Calculated minimum optical phonon frequency and shear modulus of elemental crystals

The table below gives minimum optical phonon frequency and shear modulus for 12 elemental crystals, calculated with MEAM using LAMMPS.

```
crystal,structure,min. optical phonon at Γ (cm⁻¹),shear modulus (GPa)
Pd,P6_3/mmc,62.03,52
Co,Fd-3m,75.07,88
Pd,hcp,86.22,53
Pd,Fd-3m,92.49,85
Al,P6_3/mmc,93.13,31
Y,hcp,97.84,23
Li,R-3m,104.32,5
Al,hcp,119.66,32
Li,hcp,128.75,5
Mg,hcp,139.08,19
Ir,hcp,144.26,222
Co,hcp,157.40,84
```

Sorting by minimum optical phonon frequency does not put the crystals in any recognisable order of shear modulus.